**Crystals of three elements, calculated bulk modulus, Young's modulus, elastic constant C33 and mean nearest-neighbour distance**

For 10 crystals of three elements, bulk modulus, Young's modulus, elastic constant C33 and mean nearest-neighbour distance were calculated with Stillinger-Weber using LAMMPS and are tabulated below.

| crystal | structure | bulk modulus (GPa) | Young's modulus (GPa) | C33 (GPa) | mean nearest-neighbour distance (Å) |
|---|---|---|---|---|---|
| Zn4CdTe5 | R3m | 50.2 | 54 | 77 | 2.6520 |
| Cd2TeS | I-42d | 49.5 | 68 | 76 | 2.6128 |
| Hg6Se5S | P3m1 | 54.1 | 52 | 86 | 2.6067 |
| Zn4Te3Se | P3m1 | 64.2 | 68 | 101 | 2.5676 |
| Cd5TeS4 | R3m | 58.0 | 87 | 110 | 2.5471 |
| Zn2TeSe | I-42d | 74.7 | 84 | 109 | 2.5160 |
| ZnHgSe2 | P3m1 | 59.1 | 61 | 86 | 2.4970 |
| Zn3CdSe4 | P3m1 | 62.5 | 76 | 97 | 2.4683 |
| Zn4CdS5 | I-4m2 | 75.1 | 70 | 104 | 2.3668 |
| Zn5SeS4 | R3m | 82.9 | 73 | 130 | 2.3520 |

In most cases a crystal with a higher elastic constant C33 also has a higher bulk modulus. Compared with Zn4Te3Se, Cd5TeS4 has the higher elastic constant C33 (110 GPa against 101 GPa), yet its bulk modulus of 58.0 GPa is lower than the 64.2 GPa of Zn4Te3Se. The elastic constant C33 hardly separates Cd5TeS4 (110 GPa) from Zn2TeSe (109 GPa), while the bulk modulus does, at 58.0 GPa and 74.7 GPa.